The following table covers 9 crystals that contain lithium and gives their volume per atom and formation energy as calculated with SevenNet-0 in SevenNet 0.13.0. The mean atomic mass does not come from the calculations. It follows directly from the formula.

| crystal | volume per atom (Å³) | formation energy (eV/atom) | mean atomic mass (u) |
|---|---|---|---|
| LiAgCl2 (R-3m) | 19.74 | -1.17 | 46 |
| LiFeSe2 (I4_1/amd) | 17.67 | -0.54 | 55 |
| Li2InCd (Heusler) | 18.70 | -0.29 | 60 |
| Li2SO4 (P2_1/c) | 12.33 | -1.94 | 16 |
| Li6AsPO8 (P23) | 10.39 | -2.08 | 17 |
| Ba2Ca2LiMg3Zn4 (Pm) | 26.85 | -0.15 | 58 |
| Li3Ga2 (R-3m) | 15.24 | -0.32 | 32 |
| Li2S (antifluorite) | 15.61 | -1.31 | 15 |
| LiH2ClO (Cmcm) | 11.49 | -1.42 | 12 |

- Crystals with a higher formation energy mostly have a larger volume per atom as well.
- Compare Li3Ga2 and LiAgCl2. The formation energy of Li3Ga2 is higher, -0.32 eV/atom against -1.17 eV/atom, yet its volume per atom of 15.24 Å³ is smaller than the 19.74 Å³ of LiAgCl2.
- Crystals that contain oxygen, 3 in all, average 11.40 Å³ in volume per atom, against 18.97 Å³ for the remainder.